# Table of lattice parameter a and effective hole mass for crystals of space group Pm-3m

The table lists 18 crystals of space group Pm-3m with their lattice parameter a and effective hole mass. All values were calculated with PBE in Quantum ESPRESSO 7.5.

```
crystal   a (Å)  hole mass (mₑ)
BaSr3O4   5.313             0.9
CdPb3F8   5.862             2.4
Li4Br3Cl  5.430             1.2
Sr3CdF8   5.766             3.8
Na4H3Cl   5.225             1.4
Sr4SeS3   6.119             0.5
Ba3MgS4   6.251             0.5
Ba3SrO4   5.505             1.0
Sr4SeO3   5.579             0.8
Cd3PbF8   5.612             2.4
Li4BrCl3  5.251             1.3
K4IF3     6.195             1.8
Li8SeO3   5.030             1.0
Na3LiH4   4.684             1.0
Sc3InN4   4.564             0.6
Sr4Se3S   6.238             0.5
K3BrO     5.270             1.3
Na4H3I    5.695             1.4
```

In this table, the lattice parameter a and the effective hole mass show no clear relation.